### A look at point defects in crystals that contain magnesium through their distance to the site's neighbours, substitution energy and change in volume per atom

None of the numbers in this table were measured. They are the distance to the site's neighbours, substitution energy and change in volume per atom of 13 point defects in crystals that contain magnesium, computed with PET-OMat-S in UPET.

| crystal | crystal structure | defect | mean distance to neighbours (Å) | substitution energy (eV) | change in volume (%) |
|---|---|---|---|---|---|
| Mg2WB6 | P6/mmm | Pb-doped, cell of 36 atoms | 2.6905 | 3.7 | 4.4 |
| MgF2 | P4_2/mnm | Ag-doped, −2.4% biaxial strain in the (001) plane, cell of 24 atoms | 2.2024 | 7.8 | 3.8 |
| MgZn4BeSe6 | P3m1 | In-doped, cell of 36 atoms | 2.6461 | 1.1 | 1.9 |
| Mg2TaPt3 | P4/mmm | Cd-doped, cell of 24 atoms | 2.8753 | 0.9 | 1.1 |
| Na2Mg2SbAs | Pmma | Te-doped, cell of 24 atoms | 3.2308 | −0.4 | 1.1 |
| Mg3AlPt2 | Fd-3m | Au-doped, cell of 24 atoms | 2.8777 | 0.9 | 1.0 |
| MgZnTe2 | R3m | Ag-doped, cell of 32 atoms | 2.7837 | 0.9 | 0.6 |
| Li2MgSi | P-43m | P-doped, cell of 32 atoms | 2.9689 | −0.7 | −0.5 |
| MgAg3 | I4/mmm | Li-doped, cell of 32 atoms | 2.9154 | 0.1 | −0.5 |
| Mg2SiSnN4 | I-4 | Cu-doped, cell of 32 atoms | 2.1202 | 3.2 | −0.5 |
| MgZnSe2 | P6_3mc | Cu-doped, +1.2% biaxial strain in the (0001) plane, cell of 32 atoms | 2.4558 | 2.5 | −0.7 |
| YMgAg | P-62m | Cu-doped, cell of 27 atoms | 2.9909 | 0.2 | −1.1 |
| BaMg2 | P6_3/mmc | Ca-doped, cell of 36 atoms | 3.8400 | 0.0 | −1.4 |

As a rule of thumb, the distance to the site's neighbours runs against the substitution energy here. A crystal whose substitution energy is higher mostly has a distance to the site's neighbours that is smaller. Compare Pb-doped Mg2WB6 and Cu-doped MgZnSe2: the substitution energy is higher for Pb-doped Mg2WB6 (3.7 eV, against 2.5 eV), while the distance to the site's neighbours is larger (2.6905 Å, against 2.4558 Å). The substitution energy ranges from −0.7 eV for P-doped Li2MgSi up to 7.8 eV for Ag-doped MgF2. The defects considered here are neutral, and their energies refer to atoms exchanged with the pure elements.